**Surface energy and work function for a set of films with (001) faces**

For 6 films with (001) faces we tabulate the surface energy and work function. These are computed results, obtained with r2SCAN using GPAW.

\begin{tabular}{lrrrr}
\hline
crystal & crystal structure & film & surface energy (J/m²) & work function (eV) \\
\hline
TaNiB2(001) & Pnma & 12.2 Å & 3.13 & 4.9 \\
YSb(001) & rock salt & 18.4 Å & 0.60 & 4.1 \\
TiGe2(001) & Fddd & 13.1 Å & 1.66 & 4.2 \\
TiSi2(001) & Cmcm & 3.6 Å & 1.77 & 4.4 \\
IrSi(001) & P2\_13 & 9.5 Å & 1.40 & 4.7 \\
OsSi(001) & P2\_13 & 4.8 Å & 2.66 & 5.0 \\
\hline
\end{tabular}

The surface energy and the work function tend to rise together: a higher surface energy mostly goes with a larger work function. One case running against this is TaNiB2(001), whose surface energy (3.13 J/m²) exceeds that of OsSi(001) (2.66 J/m²) while its work function (4.9 eV) is smaller than that of OsSi(001) (5.0 eV). The surface energy ranges from 0.60 J/m² for YSb(001) up to 3.13 J/m² for TaNiB2(001).